Results table: density of states near the Fermi level and density of elemental crystals

Below are 6 elemental crystals with their density of states near the Fermi level and density, as calculated using VASP 6.6.1 with SCAN+rVV10.

```
crystal	structure	DOS within 0.2 eV of the Fermi level (states/eV per atom)	density (g/cm³)
P	Pm-3m	0.293	3.62
Sn	diamond	0.082	5.66
Ru	hcp	0.734	12.61
Rh	hcp	1.544	12.63
W	bcc	0.422	19.55
Pt	hcp	1.304	21.80
```

As a general tendency, a higher density of states near the Fermi level goes with a higher density in this table. Compare P with Sn. The density of states near the Fermi level of P is higher (0.293 states/eV per atom against 0.082 states/eV per atom), yet its density (3.62 g/cm³) is lower than that of Sn (5.66 g/cm³).